For 10 point defects in crystals that contain gallium, maximum shift of a host atom and defect formation energy were computed with SevenNet 0.13.0 at the SevenNet-0 level and are collected below.

```
crystal      crystal structure                                             defect  max. shift of a host atom (Å)  defect formation energy (eV)
GaN                zinc blende                   N interstitial, cell of 33 atoms                           0.62                          3.44
AlGaO3                      Cm          O vacancy (site 5 of 6), cell of 29 atoms                           0.46                          5.17
AlGa2InO6                   R3                       In vacancy, cell of 39 atoms                           0.30                          7.29
Al3Ga2Sb4As                R3m  Sb-on-Al antisite (site 2 of 3), cell of 30 atoms                           0.23                          1.05
AlGa4InN6                 P3m1  In-on-Ga antisite (site 3 of 4), cell of 36 atoms                           0.21                          1.36
AlGaIn2N4                  I-4  Al-on-In antisite (site 2 of 2), cell of 32 atoms                           0.20                         −2.58
GaP                       R-3m                       Ga vacancy, cell of 27 atoms                           0.18                          1.04
TiGa3               Cu3Au type                Ti-on-Ga antisite, cell of 32 atoms                           0.14                          1.31
Al7GaAs8                  C2/m  Al-on-As antisite (site 1 of 3), cell of 32 atoms                           0.08                          1.06
AlGa2P3                  I-4m2                Ga-on-Al antisite, cell of 30 atoms                           0.01                          0.46
```

The data show a tendency for maximum shift of a host atom to be larger where defect formation energy is higher. For the Al-on-As antisite in Al7GaAs8 and the Al-on-In antisite in AlGaIn2N4, the trend is reversed: 1.06 eV against −2.58 eV in defect formation energy, but 0.08 Å against 0.20 Å in maximum shift of a host atom, so the maximum shift of a host atom of the Al-on-As antisite in Al7GaAs8 is smaller. With 0.62 Å, the maximum shift of a host atom of the N interstitial in GaN is the largest in the set. At the other end, the Ga-on-Al antisite in AlGa2P3 has 0.01 Å. Only neutral defects are treated, and each energy refers to exchange of atoms with the pure elements.